We calculated the lattice parameter c, lattice parameter b and mean nearest-neighbour distance of 6 crystals of space group Pc that contain nitrogen. The method was PBE+D3(BJ), and the program was VASP.

```
crystal    c (Å)   b (Å)  mean nearest-neighbour distance (Å)
Mg2GeSnN4   5.72  6.7792                                1.978
Zn2SiGeN4   5.36  6.3706                                1.852
Ta2PIN2     5.24  5.1727                                2.256
Ta2PBrN2    5.24  5.1472                                2.219
Zn2GeSnN4   5.67  6.6293                                1.963
Ta2PN2F     5.24  5.1719                                2.131
```

There is a tendency for lattice parameter c and lattice parameter b to move in the same direction. Crystals with a larger lattice parameter c mostly show a larger lattice parameter b. Splitting the table helps here. The 3 crystals that contain germanium average 5.58 Å in lattice parameter c, and the rest average 5.24 Å.